## Crystals of space group Pnnm: mean nearest-neighbour distance, density and formation energy

Here we give the mean nearest-neighbour distance, density and formation energy of 10 crystals of space group Pnnm. The values come from PET-OMat-S calculations in UPET 0.3.1. The mean atomic mass needs no calculation. The formula fixes it.

```
crystal,mean nearest-neighbour distance (Å),density (g/cm³),formation energy (eV/atom),mean atomic mass (u)
Ag3Pd,2.87,10.45,-0.0545,107.51
Ag3Ir,2.76,12.83,0.2759,128.96
InSe,2.67,5.55,-0.4859,96.90
CuPtSn2,2.66,10.30,-0.3412,124.01
NiPb2,2.62,10.85,0.0791,157.70
CuIrGe2,2.55,10.24,-0.1546,100.26
CuSe2,2.45,6.17,-0.0907,73.83
In2B,2.44,6.82,0.6105,80.15
Co2C,1.90,7.87,0.0777,43.29
FeHSe2,1.88,6.33,-0.1160,53.70
```

- Ag3Ir has the highest density in the table, 12.83 g/cm³. InSe has the lowest, 5.55 g/cm³.
- Crystals with a higher density mostly have a higher mean atomic mass as well. There are exceptions.
- Compare Co2C and InSe: density 7.87 g/cm³ and 5.55 g/cm³, mean atomic mass 43.29 u and 96.90 u. Here the crystal with the higher density has the lower mean atomic mass, against the trend.
- The atoms of InSe are heavier, yet InSe is less dense than Co2C. The reason is that they take up more room. The volume per atom is 29.0 Å³ for InSe and 9.1 Å³ for Co2C. Density is mean atomic mass divided by volume per atom, so the larger volume outweighs the higher mass.
- The density averages 6.02 g/cm³ over the 3 crystals that contain selenium. Over the other crystals it averages 9.91 g/cm³.